Below are outward shift of the neighbours, defect formation energy and maximum shift of a host atom for 7 point defects in crystals that contain indium. The values come from MACE-MPA-0 calculations run in MACE.

```
crystal      crystal structure                                                      defect  mean outward shift of neighbours (Å)  defect formation energy (eV)  max. shift of a host atom (Å)
LuGaIn2O6                   R3                         In-on-Ga antisite, cell of 40 atoms                                  0.12                           0.7                           0.15
Ga5In2As7                   Cm           In-on-As antisite (site 2 of 7), cell of 28 atoms                                  0.11                           1.6                           0.15
InAg3               Cu3Au type                         In-on-Ag antisite, cell of 32 atoms                                  0.04                           0.4                           0.09
In3As2P                   P3m1  As-on-In antisite (next to 3 As and 1 P), cell of 24 atoms                                 -0.06                           1.4                           0.07
GaIn2B3P3N3               P31m                         Ga-on-In antisite, cell of 36 atoms                                 -0.14                          -0.8                           0.18
Al5InP6                   P3m1                   P vacancy (site 2 of 6), cell of 47 atoms                                 -0.27                           3.6                           0.41
In2AsP                      Cm                   P vacancy (site 2 of 3), cell of 23 atoms                                 -0.32                           1.9                           0.68
```

The maximum shift of a host atom ranges from 0.07 Å for the As-on-In antisite in In3As2P to 0.68 Å for the P vacancy in In2AsP. Mostly, the outward shift of the neighbours is smaller in crystals whose maximum shift of a host atom is larger. The tendency does not always hold. For the In-on-Ga antisite in LuGaIn2O6, the maximum shift of a host atom is larger than for the As-on-In antisite in In3As2P (0.15 Å against 0.07 Å), and still its outward shift of the neighbours is larger (0.12 Å against -0.06 Å). Averaged over the 4 crystals that contain phosphorus, the maximum shift of a host atom comes to 0.34 Å. Over the others it comes to 0.13 Å. The defects are neutral. Their energies refer to atoms exchanged with the pure elements.